This page collects calculated values of mean nearest-neighbour distance, minimum direct gap, ionisation energy and electron affinity for 12 single layers. All calculations were carried out in VASP with PBEsol.

```json
[
  {"crystal": "KI", "mean nearest-neighbour distance (Å)": 3.459, "minimum direct gap (eV)": 4.109, "ionisation energy (eV)": 5.810, "electron affinity (eV)": 1.7},
  {"crystal": "LaClO", "mean nearest-neighbour distance (Å)": 2.608, "minimum direct gap (eV)": 4.215, "ionisation energy (eV)": 7.140, "electron affinity (eV)": 2.9},
  {"crystal": "BiAsN2F2", "mean nearest-neighbour distance (Å)": 1.821, "minimum direct gap (eV)": 2.395, "ionisation energy (eV)": 6.039, "electron affinity (eV)": 3.6},
  {"crystal": "BiSbI6", "mean nearest-neighbour distance (Å)": 3.021, "minimum direct gap (eV)": 2.459, "ionisation energy (eV)": 6.208, "electron affinity (eV)": 3.9},
  {"crystal": "PdSe2", "mean nearest-neighbour distance (Å)": 2.405, "minimum direct gap (eV)": 1.481, "ionisation energy (eV)": 5.436, "electron affinity (eV)": 4.0},
  {"crystal": "B2AsN", "mean nearest-neighbour distance (Å)": 1.596, "minimum direct gap (eV)": 1.141, "ionisation energy (eV)": 5.190, "electron affinity (eV)": 4.0},
  {"crystal": "GaIn2S3", "mean nearest-neighbour distance (Å)": 2.386, "minimum direct gap (eV)": 2.073, "ionisation energy (eV)": 6.345, "electron affinity (eV)": 4.2},
  {"crystal": "GeCl2", "mean nearest-neighbour distance (Å)": 2.664, "minimum direct gap (eV)": 3.145, "ionisation energy (eV)": 6.840, "electron affinity (eV)": 4.3},
  {"crystal": "PbSb2Te4", "mean nearest-neighbour distance (Å)": 3.063, "minimum direct gap (eV)": 1.002, "ionisation energy (eV)": 5.075, "electron affinity (eV)": 4.4},
  {"crystal": "Cu2MoS4", "mean nearest-neighbour distance (Å)": 2.244, "minimum direct gap (eV)": 1.679, "ionisation energy (eV)": 5.721, "electron affinity (eV)": 4.5},
  {"crystal": "ZrHfP2ICl", "mean nearest-neighbour distance (Å)": 2.598, "minimum direct gap (eV)": 1.144, "ionisation energy (eV)": 5.583, "electron affinity (eV)": 4.5},
  {"crystal": "Sb2As2Te3S3", "mean nearest-neighbour distance (Å)": 2.665, "minimum direct gap (eV)": 0.271, "ionisation energy (eV)": 4.800, "electron affinity (eV)": 4.6}
]
```

Among the crystals listed, Sb2As2Te3S3 has the largest electron affinity, at 4.6 eV, while KI has the smallest, at 1.7 eV. Taken as a whole, the entries with a larger minimum direct gap show a smaller electron affinity in most cases.

Cu2MoS4 and B2AsN run counter to this tendency. Cu2MoS4 has the larger minimum direct gap of the two, 1.679 eV against 1.141 eV, but a larger electron affinity, 4.5 eV against 4.0 eV. A second departure is seen for GeCl2 relative to PdSe2: the minimum direct gap of GeCl2 is larger, 3.145 eV versus 1.481 eV, whereas its electron affinity is larger, 4.3 eV versus 4.0 eV. The 3 crystals that contain sulfur have a mean electron affinity of 4.4 eV, compared with 3.7 eV for the others.